# Minimum optical phonon frequency, transverse speed of sound and lattice parameter c for a set of crystals of the WC type

Below are minimum optical phonon frequency, transverse speed of sound and lattice parameter c for 13 crystals of the WC type, as obtained from calculations with PBEsol in VASP 6.6.1.

| crystal | min. optical phonon at Γ (cm⁻¹) | transverse speed of sound (km/s) | c (Å) |
|---|---|---|---|
| WC | 589.96 | 4.33 | 2.83 |
| WB | 432.52 | 2.45 | 3.00 |
| WP | 404.01 | 3.49 | 3.19 |
| WSi | 330.65 | 3.13 | 3.50 |
| NbAs | 264.27 | 3.63 | 3.47 |
| TaAs | 248.21 | 3.03 | 3.46 |
| WGe | 219.90 | 2.82 | 3.58 |
| LiPd | 191.71 | 2.36 | 4.14 |
| AlCu | 179.82 | 3.05 | 4.03 |
| LiMg | 148.63 | 2.73 | 5.03 |
| InP | 141.35 | 2.12 | 3.41 |
| CoCu | 122.86 | 2.79 | 4.17 |
| CoAg | 98.99 | 2.32 | 4.48 |

Where the transverse speed of sound is higher, the minimum optical phonon frequency is usually higher too. AlCu and WB do not follow this tendency. AlCu has the higher transverse speed of sound (3.05 km/s against 2.45 km/s), but its minimum optical phonon frequency is lower (179.82 cm⁻¹ against 432.52 cm⁻¹).